Formation energy, volume per atom and density of crystals of space group P-3m1: Calculated Values

For 15 crystals of space group P-3m1, the formation energy, volume per atom and density were calculated with r2SCAN using the unnamed plane-wave code, and the table gives the results. The mean atomic mass comes from the chemical formula, not from the calculations.

| crystal | formation energy (eV/atom) | mean atomic mass (u) | volume per atom (Å³) | density (g/cm³) |
|---|---|---|---|---|
| Mg2NbO3 | -2.5880 | 32 | 9.7 | 5.4 |
| NbV2B2C | -0.5229 | 38 | 10.3 | 6.2 |
| Sc5GaN6 | -1.8457 | 32 | 11.0 | 4.7 |
| Ba3HfSn2O9 | -2.8752 | 65 | 14.2 | 7.6 |
| Al4W5 | 0.1564 | 114 | 15.3 | 12.4 |
| TiAl5 | -0.0828 | 30 | 16.2 | 3.1 |
| Ge3C | 0.5474 | 57 | 17.5 | 5.4 |
| Hf2TiSi3 | -0.5512 | 82 | 18.2 | 7.4 |
| Mg3P2 | -0.7853 | 27 | 19.4 | 2.3 |
| In3Pd2 | -0.5582 | 111 | 20.0 | 9.3 |
| AuRhSn2 | -0.3358 | 134 | 20.6 | 10.8 |
| LaAl2As2 | -0.6536 | 69 | 22.7 | 5.0 |
| Zr2HfSe6 | -1.1788 | 93 | 23.6 | 6.5 |
| CaLa3Sn2 | -0.6816 | 116 | 32.0 | 6.0 |
| SrSn2Sb2 | -0.3215 | 114 | 34.0 | 5.6 |

The density ranges from 2.3 g/cm³ for Mg3P2 to 12.4 g/cm³ for Al4W5. Where the density is higher, the mean atomic mass is usually higher too.

Compare Ba3HfSn2O9 with SrSn2Sb2: the density is 7.6 g/cm³ against 5.6 g/cm³, while the mean atomic mass is 65 u against 114 u, so Ba3HfSn2O9 has the lower mean atomic mass despite the higher density. The lower density of SrSn2Sb2 comes from its larger volume per atom, 34.0 Å³ compared with 14.2 Å³ for Ba3HfSn2O9. This more than offsets its heavier atoms, because density is mass over volume per atom.